The table below lists the effective electron mass and band gap of 6 crystals that contain zirconium, which we calculate with PBEsol in CP2K 2026.2.

| crystal | structure | electron mass (mₑ) | band gap (eV) |
|---|---|---|---|
| Ca2ZrHfO6 | I4/m | 0.8 | 3.9 |
| CaZr2PbO6 | P4mm | 0.5 | 2.8 |
| ZrHfSiPbO8 | I-4m2 | 0.7 | 2.4 |
| Zr2Si2GeSnN8 | Pm | 0.4 | 1.6 |
| BaZr2SnO6 | Pmm2 | 0.7 | 2.7 |
| ZrGe3O8 | C2/m | 0.3 | 1.8 |

- The band gap ranges from 1.6 eV for Zr2Si2GeSnN8 to 3.9 eV for Ca2ZrHfO6.
- Most crystals that have a larger effective electron mass also show a larger band gap.
- One departure is seen for ZrHfSiPbO8, whose effective electron mass of 0.7 mₑ is larger than the 0.5 mₑ of CaZr2PbO6, while its band gap of 2.4 eV is smaller than the 2.8 eV of CaZr2PbO6.